## Point defects in crystals that contain zinc: defect formation energy and gap between filled and empty levels

We list below the defect formation energy and gap between filled and empty levels of 19 point defects in crystals that contain zinc. None of these numbers is measured: all come from PBEsol calculations run in VASP.

| crystal | crystal structure | defect | defect formation energy (eV) | gap between filled and empty levels (eV) |
|---|---|---|---|---|
| ZnIn4CdO8 | F-43m | O interstitial, cell of 29 atoms | 1.447 | 0.262 |
| MgZn5O6 | P3m1 | O interstitial, cell of 37 atoms | 1.531 | 0.749 |
| Zn4SiSnO8 | I-4 | O interstitial, cell of 29 atoms | 1.591 | 1.237 |
| NaScZn4N4 | P2/m | N vacancy (next to 1 Na, 2 Sc and 4 Zn), cell of 29 atoms | 2.132 | 0.000 |
| ZnIn2Te4 | I-4 | In vacancy (site 2 of 2), cell of 34 atoms | 2.252 | 0.131 |
| ZnTe | I-4m2 | Te vacancy, +1.5% biaxial strain in the (001) plane, cell of 31 atoms | 2.373 | 1.468 |
| Zn2PBr | R3m | Zn vacancy (3-fold site), cell of 27 atoms | 2.442 | 0.000 |
| Zn3Te2Se | P3m1 | Te vacancy (site 3 of 4), cell of 35 atoms | 2.970 | 0.559 |
| Mg2Zn4Te3Se3 | P3m1 | Se vacancy (site 2 of 3), cell of 35 atoms | 3.107 | 1.014 |
| ZnS | R3m | S vacancy (site 3 of 5), cell of 29 atoms | 3.651 | 2.105 |
| MgZn4O5 | R3m | O vacancy (site 3 of 5), cell of 29 atoms | 4.386 | 0.859 |
| Li6ZnCl8 | Fm-3m | Cl vacancy (6-fold site), cell of 29 atoms | 4.614 | 0.000 |
| Mg5ZnS6 | Cmmm | Mg vacancy (site 3 of 3), cell of 23 atoms | 5.103 | 0.000 |
| Zn2Sn3O8 | P6_3mc | Zn vacancy (4-fold site), cell of 25 atoms | 5.637 | 0.036 |
| MgZn3O4 | I-42m | Zn vacancy (site 2 of 2), cell of 31 atoms | 5.676 | 0.000 |
| ZnSiO3 | R32 | O vacancy (2-fold site), cell of 39 atoms | 6.038 | 2.175 |
| ZnGa2O4 | spinel | Zn vacancy, cell of 27 atoms | 6.540 | 0.000 |
| MgZnSiO4 | I2_12_12_1 | Zn vacancy, cell of 27 atoms | 6.589 | 0.000 |
| ZnCdW2O8 | P2 | W vacancy (4-fold site), cell of 23 atoms | 11.662 | 2.717 |

Knowing the gap between filled and empty levels of a crystal in this table tells us little about its defect formation energy. The energies below are for neutral defects, with atoms exchanged with the pure elements.